Gap between filled and empty levels and defect formation energy of point defects in crystals that contain aluminium

For 10 point defects in crystals that contain aluminium, the gap between filled and empty levels and defect formation energy were calculated with r2SCAN+D3(BJ)-ATM in the unnamed plane-wave code, and the results are collected below.

```
crystal     crystal structure                                                                                         defect  gap between filled and empty levels (eV)  defect formation energy (eV)
GaAlN2                     Cm                                              Al-on-Ga antisite (site 1 of 3), cell of 48 atoms                                       3.6                         -1.95
AlP                  wurtzite                                                             P-on-Al antisite, cell of 48 atoms                                       0.9                          1.95
Al2In2AsP3               Amm2                                              As-on-Al antisite (next to 4 P), cell of 32 atoms                                       0.5                          2.96
AlIn5As6                   Cm                                                              Al interstitial, cell of 37 atoms                                       0.0                          3.28
Al2InP3                  P3m1  P vacancy (next to 3 Al and 1 In), −2.4% biaxial strain in the (0001) plane, cell of 23 atoms                                       0.0                          3.94
Al2O3                     R3m                                                     Al vacancy (5-fold site), cell of 34 atoms                                       0.0                          4.09
ScAlN2                   C2/m                                            N vacancy (next to 2 Al and 4 Sc), cell of 23 atoms                                       0.0                          4.38
AlGa2InO6                  R3                                                      O vacancy (site 1 of 2), cell of 39 atoms                                       2.6                          4.61
AlGaB4N6                   Cm                                                      N vacancy (site 4 of 6), cell of 35 atoms                                       0.3                          4.96
ScAl3O6                    R3                                                      O vacancy (site 2 of 2), cell of 39 atoms                                       2.3                          7.27
```

The highest defect formation energy belongs to the O vacancy in ScAl3O6 (7.27 eV) and the lowest to the Al-on-Ga antisite in GaAlN2 (-1.95 eV). In this table, the defect formation energy and the gap between filled and empty levels show no clear relation to each other. The defect energies are for neutral defects, with atoms exchanged with the pure elements.